Here we collect 11 point defects in crystals that contain tellurium and their change in volume per atom and distance to the site's neighbours. Every value was calculated with rev-vdW-DF2, using Quantum ESPRESSO 7.5.

| crystal | crystal structure | defect | change in volume (%) | mean distance to neighbours (Å) |
|---|---|---|---|---|
| Ge2BiSbTe5 | R3m | 25% Cu | -1.54 | 2.537 |
| WMoTe3S | P3m1 | 8.33% I | -0.30 | 2.753 |
| Sb4Te5Se | R3m | 6.67% As | -1.77 | 2.780 |
| WMoTe2Se2 | Pm | 25% I | 6.39 | 2.859 |
| NbMoTe4 | P-6m2 | 25% Sb, +2.4% biaxial strain in the (0001) plane | -1.00 | 2.761 |
| Bi2TeI | R-3m | 6.25% Pb, −1.6% biaxial strain in the (0001) plane | -0.83 | 3.222 |
| TaWTe4 | P-6m2 | 25% Sb | -3.09 | 2.969 |
| W3MoTe2Se6 | P3m1 | Sb-doped, cell of 36 atoms | 2.19 | 2.889 |
| W2TeSe3 | P3m1 | 16.7% Sb | -0.50 | 2.802 |
| GeSb2Te3S | R3m | P-doped, cell of 28 atoms | -1.00 | 2.843 |
| TaTeS | P-6m2 | 25% Nb | 0.22 | 2.800 |

For these crystals, knowing the change in volume per atom tells you little about the distance to the site's neighbours. The largest change in volume per atom in the table belongs to WMoTe2Se2 with 25% I (6.39 %), the smallest change in volume per atom to TaWTe4 with 25% Sb (-3.09 %).